# Computed density, formation energy and volume per atom for crystals that contain cobalt

Calculations with PBEsol, carried out in the unnamed plane-wave code, provide the density, formation energy and volume per atom of the 8 crystals that contain cobalt listed in the table below.

<table>
<tr><th>crystal</th><th>structure</th><th>density (g/cm³)</th><th>formation energy (eV/atom)</th><th>volume per atom (Å³)</th></tr>
<tr><td>Y2MnCoO6</td><td>P-6m2</td><td>5.36</td><td>-2.45</td><td>12.01</td></tr>
<tr><td>ThCo2</td><td>I4/mmm</td><td>11.58</td><td>0.14</td><td>16.72</td></tr>
<tr><td>AlCoCu</td><td>I4mm</td><td>7.18</td><td>-0.22</td><td>11.52</td></tr>
<tr><td>MnCoIrGe</td><td>F-43m</td><td>12.37</td><td>-0.21</td><td>12.71</td></tr>
<tr><td>GdCoNi4</td><td>Cmmm</td><td>9.48</td><td>-0.25</td><td>13.16</td></tr>
<tr><td>HfCo6Ge6</td><td>P6/mmm</td><td>9.73</td><td>-0.39</td><td>12.70</td></tr>
<tr><td>Mn7Co</td><td>Cmmm</td><td>8.51</td><td>0.10</td><td>10.81</td></tr>
<tr><td>CoNiPd4Sn2</td><td>Pmmm</td><td>11.06</td><td>-0.33</td><td>14.66</td></tr>
</table>

The density ranges from 5.36 g/cm³ for Y2MnCoO6 to 12.37 g/cm³ for MnCoIrGe. Crystals with a higher density tend to have a larger volume per atom as well, although the relation is not strict. Compared with CoNiPd4Sn2, MnCoIrGe has the higher density (12.37 g/cm³ against 11.06 g/cm³) and nevertheless the smaller volume per atom (12.71 Å³ against 14.66 Å³), contrary to the tendency. The density of a crystal is the mean atomic mass divided by the volume per atom. With the mass in u and the volume in Å³, multiplying this ratio by 1.6605 gives the density in g/cm³.